The table below lists the maximum gap near the Fermi level, maximum atomic spin moment and change in volume per atom of 9 point defects in crystals that contain magnesium, calculated with PBE in the unnamed code.

| crystal | crystal structure | defect | max. gap near the Fermi level (eV) | max. spin moment of an atom (μB) | change in volume (%) |
|---|---|---|---|---|---|
| Mg2Zn3O5 | Imm2 | Ag-doped, cell of 30 atoms | 0.93 | 0.28 | 1.851 |
| MgMnTe2 | P-4m2 | Ca-doped, cell of 32 atoms | 1.74 | 4.16 | 1.598 |
| MgZnW2O8 | P2 | N-doped, cell of 24 atoms | 2.23 | 0.48 | 0.927 |
| Mg2TiGeO6 | R3 | N-doped, cell of 40 atoms | 1.86 | 0.55 | 0.806 |
| Mg2SnO4 | Imma | In-doped, cell of 28 atoms | 2.57 | 0.21 | 0.627 |
| Mg2ZnO3 | P-3m1 | N-doped, cell of 54 atoms | 1.90 | 0.55 | 0.492 |
| MgZnO2 | P3m1 | N-doped, cell of 36 atoms | 1.14 | 0.46 | 0.439 |
| Mg4ZnO5 | R-3m | N-doped, cell of 40 atoms | 2.51 | 0.44 | 0.362 |
| Mg2SiO4 | spinel | Cu-doped, cell of 56 atoms | 3.13 | 0.60 | 0.172 |

Maximum atomic spin moment and change in volume per atom do not appear to be related in any clear way here.